**Crystals of three elements, calculated band gaps**

For 15 crystals of three elements, we calculated the band gaps with HSE06, using VASP. The results are collected in the table below. The geometries used here come from an earlier relaxation with LDA. Keep in mind that the mean atomic mass comes from the formula alone, not from the calculations.

```
crystal,structure,mean atomic mass (u),band gap (eV)
SnPbSe2,Pmm2,121.0,0.00
ZrPtGe,half-Heusler,119.6,1.67
IrSbS,Pmn2_1,115.3,1.28
AlAgTe2,I-42d,97.5,2.11
FeRuSe4,P2/m,78.8,1.42
InBAs2,R3m,68.9,0.00
Al2SbAs,R3m,62.7,1.37
Zn4SeS3,P3m1,54.6,3.08
Zn5CdS6,P3m1,52.6,3.02
BaTiO3,cubic perovskite,46.6,3.22
AgTcO4,I4_1/a,44.8,2.16
AlInO3,R32,38.0,4.42
TiCl2O,P4/mmm,33.7,2.40
Si3SnO8,Cmmm,27.6,5.73
ScAlN2,P4/mmm,25.0,1.76
```

As a rule, the mean atomic mass tends to be lower where the band gap is larger. An example that does not fit is Zn4SeS3, whose band gap (3.08 eV) is larger than that of ScAlN2 (1.76 eV), although its mean atomic mass (54.6 u) is higher than that of ScAlN2 (25.0 u).